The table below collects the minimum direct gaps for 14 crystals that contain gallium, computed with r2SCAN+rVV10 in the unnamed plane-wave code. Just so it's clear where the structures come from, they had been relaxed with r2SCAN beforehand, not with the method used for these values. Mean atomic mass is different: there is no calculation behind it, just the chemical formula.

| crystal | structure | minimum direct gap (eV) | mean atomic mass (u) |
|---|---|---|---|
| GaIn2Cu3O6 | C2/m | 0.80 | 48.8 |
| GaInAg2Se4 | I-4 | 0.58 | 89.5 |
| GaIn3P4 | Cm | 1.07 | 67.3 |
| NbGaO4 | C2/m | 4.30 | 37.8 |
| AlGa4N5 | R3m | 2.47 | 37.6 |
| AlGa4As5 | R3m | 1.11 | 68.0 |
| Al2Ga3Sb5 | R3m | 0.63 | 87.2 |
| AlGa4Sb5 | R3m | 0.53 | 91.5 |
| Al2Ga3P5 | R3m | 2.29 | 41.8 |
| Al2Ga2AsP3 | Cm | 1.94 | 45.2 |
| Al2GaIn2As5 | R3m | 0.60 | 72.8 |
| AlGa2InSb4 | R3m | 0.23 | 96.0 |
| Al2Ga3As5 | R3m | 1.27 | 63.8 |
| AlGa4P5 | R3m | 2.16 | 46.1 |

If we look down the minimum direct gap column, NbGaO4 has the largest minimum direct gap, 4.30 eV, while AlGa2InSb4 has the smallest minimum direct gap, 0.23 eV. As a rough rule in this table, a higher mean atomic mass goes along with a smaller minimum direct gap, with some exceptions. Take AlGa4As5 and GaIn2Cu3O6, though. The mean atomic mass of AlGa4As5 is higher, 68.0 u to 48.8 u, but its minimum direct gap, at 1.11 eV, is larger than the 0.80 eV of GaIn2Cu3O6.